Crystals of the WC type: maximum zone-centre phonon frequency without LO shift, lattice parameter c and minimum optical phonon frequency

The entries in the table are the maximum zone-centre phonon frequency without LO shift, lattice parameter c and minimum optical phonon frequency of 15 crystals of the WC type, computed with r2SCAN in the unnamed code.

| crystal | max. phonon at Γ, no LO shift (cm⁻¹) | c (Å) | min. optical phonon at Γ (cm⁻¹) |
|---|---|---|---|
| AgPd | 195 | 4.6527 | 77 |
| ZrSe | 235 | 3.6262 | 227 |
| WN | 477 | 2.8886 | 470 |
| InPd | 192 | 4.1243 | 118 |
| CuIr | 244 | 4.2884 | 104 |
| VN | 601 | 2.6347 | 557 |
| MoC | 602 | 2.8175 | 515 |
| AlN | 389 | 2.5600 | 300 |
| WC | 619 | 2.8358 | 569 |
| CuPt | 235 | 4.2838 | 95 |
| MgRu | 326 | 4.3829 | 154 |
| TiSe | 286 | 3.3798 | 255 |
| HfSe | 215 | 3.6116 | 209 |
| InHg | 105 | 4.8106 | 31 |
| AgSb | 117 | 4.5633 | 44 |

The lattice parameter c ranges from 2.5600 Å for AlN to 4.8106 Å for InHg. As a rule, though not always, a crystal with a larger lattice parameter c has a lower minimum optical phonon frequency. An exception is found in WC and AlN, where the crystal with the larger lattice parameter c, WC (2.8358 Å against 2.5600 Å), has the higher minimum optical phonon frequency, 569 cm⁻¹ against 300 cm⁻¹. The mean lattice parameter c is 2.6944 Å for the 3 crystals that contain nitrogen and 3.9481 Å for all other crystals in the table.